Below are 8 films with (010) faces. Their work function and mean nearest-neighbour distance come from r2SCAN calculations carried out in VASP.

```
crystal       crystal structure   film  work function (eV)  mean nearest-neighbour distance (Å)
Mg2Cu(010)                 Fddd  4.5 Å               3.648                                2.526
AlCuAg2(010)                 Cm  7.4 Å               4.304                                2.556
CuAg2Sn(010)             P2_1/m  6.8 Å               4.443                                2.737
Cu2Pt(010)               P2_1/m  6.8 Å               4.582                                2.513
NiGe(010)                  Pnma  6.9 Å               4.668                                2.317
TaNbAsP(010)                 Cm  6.7 Å               4.761                                2.482
MgZnO2(010)                Cmmm  7.8 Å               5.173                                1.895
Ag3O4(010)               P2_1/c  9.2 Å               6.209                                2.012
```

The work function and the mean nearest-neighbour distance tend to move in opposite directions: a larger work function usually means a smaller mean nearest-neighbour distance. The tendency does not hold for CuAg2Sn(010) and Mg2Cu(010). Although CuAg2Sn(010) has the larger work function, 4.443 eV compared with 3.648 eV, its mean nearest-neighbour distance of 2.737 Å is larger than the 2.526 Å of Mg2Cu(010). Of the crystals listed, 4 contain copper. Their mean work function is 4.244 eV, compared with 5.203 eV for the others. The largest work function belongs to Ag3O4(010), at 6.209 eV. The smallest belongs to Mg2Cu(010), at 3.648 eV.